## The electron affinity and mean nearest-neighbour distance of sheets that contain hafnium, as calculated

The following table holds calculated values of the electron affinity and mean nearest-neighbour distance for 6 sheets that contain hafnium. The calculations were done with RPBE in GPAW 26.7.0.

| crystal | electron affinity (eV) | mean nearest-neighbour distance (Å) |
|---|---|---|
| HfPtS4 | 5.168 | 2.4705 |
| HfS2 | 4.984 | 2.5745 |
| Hf3SeS5 | 4.942 | 2.5881 |
| Hf2SeS3 | 4.976 | 2.5933 |
| HfSeS | 4.850 | 2.6193 |
| HfTeSe | 4.609 | 2.7793 |

The mean nearest-neighbour distance and the electron affinity broadly run in opposite directions: the crystals with a larger mean nearest-neighbour distance mostly have a smaller electron affinity. An exception is seen with Hf2SeS3 and Hf3SeS5: Hf2SeS3 has the larger mean nearest-neighbour distance (2.5933 Å against 2.5881 Å), yet its electron affinity (4.976 eV) is larger than that of Hf3SeS5 (4.942 eV). The electron affinity ranges from 4.609 eV for HfTeSe to 5.168 eV for HfPtS4.